The table lists the linear thermal expansion coefficient at 300 K and longitudinal speed of sound of 6 crystals that contain aluminium, calculated with PET-OMAD-S in UPET.

| crystal | structure | linear thermal expansion at 300 K (×10⁻⁶/K) | longitudinal speed of sound (km/s) |
|---|---|---|---|
| Ba2SrAl3Si3H3 | R3 | 14.50 | 5.20 |
| Al2PN | R-3m | 12.19 | 8.14 |
| Al3RhRu2 | P-3m1 | 8.49 | 6.51 |
| Al4RuOs | Cmmm | 8.44 | 6.34 |
| AlIr | CsCl type | 8.41 | 5.27 |
| VAlO4 | Cmcm | 6.09 | 7.88 |

In this table, the linear thermal expansion coefficient at 300 K and the longitudinal speed of sound show no clear relation.